Table of electron affinity, minimum direct gap and ionisation energy for sheets that contain hafnium

The table lists electron affinity, minimum direct gap and ionisation energy for 8 sheets that contain hafnium, all calculated at the optB86b-vdW level with VASP. The crystal structures were relaxed beforehand with PBE+D3(BJ).

```
crystal,form,electron affinity (eV),minimum direct gap (eV),ionisation energy (eV)
Zr2HfS6,single layer,5.396,1.228,6.498
ZrHf2S6,single layer,5.339,1.713,6.488
ZrHfSe2S2,single layer,5.420,0.554,5.866
HfS2,single layer,5.274,2.039,6.470
Hf2TiS6,2 layers,5.765,0.520,6.252
HfS3,2 layers,5.004,1.112,6.028
HfSe2,"turned 180°, Se over a hollow",5.697,0.891,6.205
ZrHfS4,single layer,5.401,1.112,6.492
```

Broadly, where the electron affinity is larger, the minimum direct gap is smaller. Not every pair fits. ZrHf2S6 has 5.339 eV for the electron affinity and HfS3 has 5.004 eV, but the minimum direct gap of ZrHf2S6 (1.713 eV) is larger than that of HfS3 (1.112 eV). For Zr2HfS6 the electron affinity is 5.396 eV and for ZrHfSe2S2 it is 5.420 eV, nearly equal. The minimum direct gap, however, is 1.228 eV for Zr2HfS6 and 0.554 eV for ZrHfSe2S2. Between Hf2TiS6 (0.520 eV) and HfS2 (2.039 eV) lies the whole spread of minimum direct gap in this table.